# Table of work function, mean nearest-neighbour distance and density of states near the Fermi level for films with (101) faces

The values below are work function, mean nearest-neighbour distance and density of states near the Fermi level of 15 films with (101) faces, computed with PBEsol as implemented in the unnamed code.

```
crystal,crystal structure,film,work function (eV),mean nearest-neighbour distance (Å),DOS within 0.2 eV of the Fermi level (states/eV per atom)
Mn2Fe3Ni5(101),–,"10 Å, Mn at the surface",4.886,2.4418,0.83
NiPdSn4(101),P4/mmm,7.3 Å,4.367,2.6761,0.49
ScCo2Sn3(101),–,"8 Å, Sc at the surface",3.857,2.5538,0.76
Th2Ag(101),–,"9 Å, Ag at the surface",3.417,3.0379,1.36
W2Ge3As(101),–,"12 Å, As at the surface",4.770,2.6356,0.32
TlNi2S2(101),I4/mmm,7.1 Å,4.838,2.2899,0.96
Ta3V13Pt2(101),–,"11 Å, Ta at the surface",3.876,2.5211,1.00
Th4AlGa(101),–,"9 Å, Ga at the surface",3.295,3.0086,1.19
TiNb2Mo3(101),P4/mmm,12.0 Å,3.756,2.6530,1.12
TiSb2(101),–,"11 Å, Sb at the surface",4.260,2.7910,0.63
WMo8(101),I4/mmm,8.9 Å,3.976,2.6060,0.92
FeNi(101),–,"10 Å, Fe at the surface",5.088,2.4459,0.89
CoCuSn4(101),P4/mmm,7.2 Å,4.333,2.6462,0.55
CoSn2(101),I4/mcm,4.1 Å,4.477,2.5954,1.02
Tl2Au(101),I4/mcm,6.7 Å,3.827,2.8372,0.47
```

Of all entries, Th2Ag(101) has the largest mean nearest-neighbour distance, 3.0379 Å, and TlNi2S2(101) the smallest, 2.2899 Å. As a tendency, mean nearest-neighbour distance and work function move in opposite directions across these crystals.

Against this tendency, NiPdSn4(101) combines a larger mean nearest-neighbour distance than ScCo2Sn3(101) (2.6761 Å against 2.5538 Å) with a work function that is larger (4.367 eV against 3.857 eV). Likewise, W2Ge3As(101) has a larger mean nearest-neighbour distance than Ta3V13Pt2(101), with 2.6356 Å against 2.5211 Å, and yet the work function of W2Ge3As(101), at 4.770 eV, is larger than the value of 3.876 eV for Ta3V13Pt2(101).